# Surface energy and mean nearest-neighbour distance of films that contain silicon

We ran Tersoff calculations in LAMMPS for 9 films that contain silicon. The table shows the resulting surface energy and mean nearest-neighbour distance.

| crystal | crystal structure | film | surface energy (J/m²) | mean nearest-neighbour distance (Å) |
|---|---|---|---|---|
| SiO2(010) | Cc | 8.7 Å | 1.64 | 1.627 |
| Si7C(11-20) | R3m | 9.1 Å | 0.80 | 2.161 |
| Si5C3(11-20) | P3m1 | 7.9 Å | 1.48 | 1.865 |
| Si2C(100) | Imm2 | 9.7 Å | 1.62 | 1.935 |
| Si5C(100) | Imm2 | 7.1 Å | 1.25 | 2.001 |
| SiC2(11-20) | P3m1 | 7.4 Å | 1.36 | 1.675 |
| Si3C(11-20) | R3m | 13.2 Å | 0.81 | 2.004 |
| SiC(11-20) | P3m1 | 4.6 Å | 2.34 | 1.707 |
| Si2C3(001) | C2/m | 16.9 Å | 2.32 | 1.678 |

SiC(11-20) has the highest surface energy here (2.34 J/m²). Si7C(11-20) has the lowest (0.80 J/m²). A higher surface energy mostly goes with a smaller mean nearest-neighbour distance here. Si2C(100) breaks the pattern when set beside SiC2(11-20). Its surface energy is higher (1.62 J/m² against 1.36 J/m²). Its mean nearest-neighbour distance, however, is larger (1.935 Å against 1.675 Å).